The table lists the minimum direct gap, density and mean nearest-neighbour distance of 10 crystals that contain boron, calculated with r2SCAN in GPAW. The mean atomic mass listed in the table is obtained from the formula and does not depend on the calculations.

```
crystal    structure  minimum direct gap (eV)  mean atomic mass (u)  density (g/cm³)  mean nearest-neighbour distance (Å)
Al2GaBAs4       Pmm2                    1.074                  54.3            4.396                                2.346
InBSbAs          R3m                    0.308                  80.6            5.798                                2.277
Al5BP6          P3m1                    1.112                  27.6            2.391                                2.272
In3BP4         P-43m                    1.196                  59.9            4.624                                2.246
AlB3As4        P-43m                    1.116                  44.9            4.658                                2.163
InBP2            R3m                    0.461                  46.9            4.262                                2.129
ScAl2B5P8         Cm                    0.623                  25.0            2.771                                2.079
B3As2P          Imm2                    2.051                  35.5            4.545                                1.998
B3AsN2          Imm2                    0.348                  22.6            4.557                                1.660
AlB3N4         P-4m2                    4.059                  14.4            3.464                                1.625
```

The mean nearest-neighbour distance ranges from 1.625 Å for AlB3N4 to 2.346 Å for Al2GaBAs4. A larger mean nearest-neighbour distance is, for most entries, accompanied by a higher mean atomic mass. Compared with InBP2, Al5BP6 combines a larger mean nearest-neighbour distance (2.272 Å versus 2.129 Å) with a lower mean atomic mass (27.6 u versus 46.9 u), contrary to the tendency stated above. InBSbAs and Al5BP6 have nearly the same mean nearest-neighbour distance (2.277 Å and 2.272 Å) but clearly different mean atomic masses (80.6 u and 27.6 u).